This table holds calculated density, volume per atom and band gap of 13 crystals of space group Imm2. Method: PBE+D3(BJ), program: GPAW 26.7.0.

```
crystal,density (g/cm³),volume per atom (Å³),band gap (eV)
Al2GaAs2P,3.820,22.06,1.5
AlB3P4,2.243,16.96,0.6
In2Se3,5.421,28.58,0.2
Ga3AsP2,4.465,21.45,1.2
Ge2N2O,4.532,13.87,2.6
Al3Sb2As,4.128,26.78,1.1
Al2InAs2P,4.104,23.57,1.5
Al3SbAs2,3.944,24.74,1.1
Si2N2O,2.768,12.02,5.0
Ga3Sb2As,5.446,26.81,0.0
Al4GaAs5,4.006,22.89,1.4
In3Sb2As,5.656,32.43,0.0
WMo3S8,5.826,17.30,0.8
```

The volume per atom and the band gap tend to move in opposite directions: a larger volume per atom mostly comes with a smaller band gap. The trend fails for Al2InAs2P against AlB3P4. Volume per atom: 23.57 Å³ and 16.96 Å³. Band gap: 1.5 eV and 0.6 eV. So Al2InAs2P has the larger volume per atom, yet its band gap is larger.